# Table: Debye temperature and mean nearest-neighbour distance of crystals of space group Cmm2

Calculated values of Debye temperature and mean nearest-neighbour distance for 10 crystals of space group Cmm2 are given below. All runs used GFN1-xTB in tblite 0.8.0.

```
crystal      elastic Debye temperature (K)  mean nearest-neighbour distance (Å)
Al2Ga2SbAs3                          254.8                               2.4610
Si5Sn3                               272.1                               2.4715
Ga2In2AsP3                           284.8                               2.4599
Si21Ge2Sn                            415.5                               2.4141
Si3Ge2SnC2                           419.0                               2.1092
In4As3P                              188.1                               2.6032
Si5GeSn2                             328.1                               2.4515
Si5Sn2Pb                             240.5                               2.4979
Al2In2AsP3                           281.9                               2.4294
Si3Ge2PbC2                           376.5                               2.1417
```

Of the crystals in the table, Si3Ge2SnC2 had the highest Debye temperature (419.0 K) and In4As3P the lowest Debye temperature (188.1 K). The table showed a tendency for the mean nearest-neighbour distance to be smaller in crystals whose Debye temperature was higher. Against this tendency, the mean nearest-neighbour distance of Si5Sn3 (2.4715 Å) was larger than that of Al2Ga2SbAs3 (2.4610 Å), even though Si5Sn3 had the higher Debye temperature (272.1 K against 254.8 K). The 4 crystals that contain germanium had a mean Debye temperature of 384.8 K. The others had a mean of 253.7 K.